### Lattice parameter c, elastic constant C13 and estimated Vickers hardness across crystals of space group I-4m2

Here are 13 crystals of space group I-4m2. Their lattice parameter c, elastic constant C13 and estimated Vickers hardness were calculated with PBE in GPAW.

\begin{tabular}{lrrr}
\hline
crystal & c (Å) & C13 (GPa) & estimated Vickers hardness (GPa) \\
\hline
Si5Sn & 17.0483 & 50 & 7.6 \\
In2BP3 & 17.3076 & 58 & 6.0 \\
Al2InAs2N & 15.7657 & 60 & 5.5 \\
AlIn2SbP2 & 17.9998 & 43 & 4.4 \\
AlIn2As2P & 17.8440 & 45 & 4.8 \\
Si2Ge3Sn & 17.4837 & 41 & 6.8 \\
AlGa2As3 & 17.2261 & 46 & 6.0 \\
In3AsP2 & 18.0362 & 44 & 4.5 \\
Ga3SbP2 & 17.2690 & 46 & 6.1 \\
Al2GaSb2As & 18.0869 & 38 & 4.8 \\
AlGa2Sb3 & 18.5852 & 33 & 4.4 \\
Ga2InSb3 & 19.0292 & 31 & 3.7 \\
Al3SbAs2 & 17.6580 & 44 & 5.3 \\
\hline
\end{tabular}

Crystals with a larger lattice parameter c mostly have a lower estimated Vickers hardness. Si2Ge3Sn breaks the pattern relative to Al2InAs2N, with a larger lattice parameter c (17.4837 Å vs 15.7657 Å) but a higher estimated Vickers hardness (6.8 GPa vs 5.5 GPa). Al2GaSb2As is likewise an exception. Compared with AlIn2SbP2, it has the larger lattice parameter c (18.0869 Å against 17.9998 Å), while its estimated Vickers hardness (4.8 GPa) is higher than that of AlIn2SbP2 (4.4 GPa). Mean estimated Vickers hardness: 4.8 GPa for the 6 crystals that contain antimony, 5.9 GPa for the others.